## Crystals of space group I-4m2: density, minimum direct gap and volume per atom

The data set covers 8 crystals of space group I-4m2. Their density, minimum direct gap and volume per atom are computed values, from r2SCAN calculations run in VASP 6.6.1. Mean atomic mass depends only on the formula, so it is listed as given rather than computed.

```
crystal,density (g/cm³),mean atomic mass (u),minimum direct gap (eV),volume per atom (Å³)
NbAlSi2O8,4.34,25.3,4.0,9.69
ScTaO4,6.06,48.3,3.5,13.25
Mg5TeSe4,3.40,56.5,2.7,27.57
Sc2InN3,4.58,41.1,2.3,14.90
Ti2CO2,3.62,27.9,1.3,12.83
Be2Cd3TeS4,4.58,61.1,1.2,22.16
Cd3Te2S,5.45,104.1,1.0,31.71
Sc2SnTe4,5.46,102.7,0.7,31.27
```

At 4.0 eV, the minimum direct gap of NbAlSi2O8 is the largest in the table, whereas that of Sc2SnTe4, at 0.7 eV, is the smallest. As a rule, though not without exception, a higher mean atomic mass is accompanied by a smaller minimum direct gap in this set. The trend does not hold for ScTaO4 and Ti2CO2. Although ScTaO4 has the higher mean atomic mass of the two (48.3 u versus 27.9 u), its minimum direct gap of 3.5 eV is larger than that of Ti2CO2 (1.3 eV). Of the crystals in the table, 4 contain tellurium. Their mean minimum direct gap is 1.4 eV, whereas the others average 2.8 eV.